## Surface energy, ionisation energy and band gap for a set of films with (10-10) faces

This table contains 12 films with (10-10) faces together with their surface energy, ionisation energy and band gap, each calculated with PBE as implemented in Quantum ESPRESSO 7.5.

```
crystal            crystal structure    film  surface energy (J/m²)  ionisation energy (eV)  band gap (eV)
LuF3(10-10)                    P-3m1  13.4 Å                   0.28                   8.969          7.010
BN(10-10)                   wurtzite  13.3 Å                   1.97                   6.479          3.881
ZnSe(10-10)                 wurtzite   7.0 Å                   0.27                   5.709          1.820
AlInSe3(10-10)                   R32   5.9 Å                   0.06                   5.601          1.193
CuCl(10-10)                 wurtzite   9.9 Å                  −0.12                   5.435          1.252
CsTlI2(10-10)                  P-3m1   4.5 Å                   0.10                   5.397          2.770
Pb6SeS5(10-10)                 P-3m1  11.1 Å                   0.36                   4.873          0.869
InSb(10-10)                 wurtzite   4.0 Å                   0.27                   4.824          1.098
MgS(10-10)                    P6_3mc   3.5 Å                   0.72                   4.737          1.151
CdSn2Te3(10-10)                P-3m1  15.5 Å                   0.23                   4.594          0.370
K2Si2Pb2O7(10-10)                P-3   9.9 Å                   0.40                   4.537          3.160
NaNbS2(10-10)               P6_3/mmc   5.9 Å                   1.13                   4.240          0.205
```

Among the listed crystals, the band gap is largest for LuF3(10-10) (7.010 eV) and smallest for NaNbS2(10-10) (0.205 eV). For most pairs of crystals in the table, the one with the higher ionisation energy also has the larger band gap.

AlInSe3(10-10) and K2Si2Pb2O7(10-10) do not follow this trend. AlInSe3(10-10) has the higher ionisation energy (5.601 eV against 4.537 eV), but its band gap is smaller (1.193 eV against 3.160 eV). Although the ionisation energy of CdSn2Te3(10-10) (4.594 eV) is close to that of K2Si2Pb2O7(10-10) (4.537 eV), their band gap differs markedly: 0.370 eV against 3.160 eV.